Calculated minimum direct gap, lattice parameter a and density of crystals of space group P3m1 that contain bromine

Using the unnamed code with r2SCAN+rVV10, we calculated the minimum direct gap, lattice parameter a and density of 6 crystals of space group P3m1 that contain bromine. The table summarizes the values. The mean atomic mass column follows from the chemical formula and does not depend on the calculations.

```
crystal  minimum direct gap (eV)  a (Å)  mean atomic mass (u)  density (g/cm³)
SnPBr                       1.36  3.875                  76.5              4.7
SnAsBr                      1.14  3.986                  91.2              5.3
Ge3I5Br                     1.97  4.188                 103.6              5.0
Sn3I5Br                     1.87  4.451                 118.9              5.0
PbBr2                       2.88  4.409                 122.3              5.8
Pb3I5Br                     2.51  4.542                 148.4              6.0
```

The lattice parameter a and the mean atomic mass mostly move in the same direction. A crystal with a larger lattice parameter a usually also has a higher mean atomic mass. Compare Sn3I5Br and PbBr2: the lattice parameter a is larger for Sn3I5Br (4.451 Å as opposed to 4.409 Å), yet the mean atomic mass of Sn3I5Br is lower, at 118.9 u against 122.3 u. Taking the 3 crystals that contain iodine as one group, their mean lattice parameter a is 4.394 Å. The remaining crystals have a mean of 4.090 Å. The largest lattice parameter a in the table belongs to Pb3I5Br (4.542 Å), and the smallest belongs to SnPBr (3.875 Å).